For 8 crystals that contain barium, we calculated the effective electron mass and formation energy with PBE+D3(BJ), using CP2K 2026.2. The results are collected in the table below.

| crystal | structure | electron mass (mₑ) | formation energy (eV/atom) |
|---|---|---|---|
| BaAg2S2 | P-3m1 | 0.2 | −0.9531 |
| BaNa2S2 | P-3m1 | 0.3 | −1.6150 |
| BaTe | rock salt | 0.3 | −1.7933 |
| K2BaS2 | P-3m1 | 0.3 | −1.5943 |
| Ba3Ge2 | P4_32_12 | 0.6 | −0.5960 |
| Ba3Sn2 | P4_32_12 | 0.7 | −0.6912 |
| BaCaH4 | Pmn2_1 | 1.0 | −0.5742 |
| Ba3Si2 | P4_32_12 | 1.5 | −0.3591 |

The values of the formation energy span a range between BaTe, at −1.7933 eV/atom, and Ba3Si2, at −0.3591 eV/atom. In general, the formation energy is higher where the effective electron mass is larger, with some exceptions. BaNa2S2 runs against this trend. Its effective electron mass is larger than that of BaAg2S2 (0.3 mₑ against 0.2 mₑ), yet its formation energy is lower (−1.6150 eV/atom against −0.9531 eV/atom). Taking only the 3 crystals that contain sulfur, the mean formation energy comes to −1.3875 eV/atom. Over all other entries it is −0.8028 eV/atom. In the series Ba3Si2 −0.3591 eV/atom, Ba3Ge2 −0.5960 eV/atom, Ba3Sn2 −0.6912 eV/atom, only one element changes, moving down a group of the periodic table, and the formation energy falls at each step.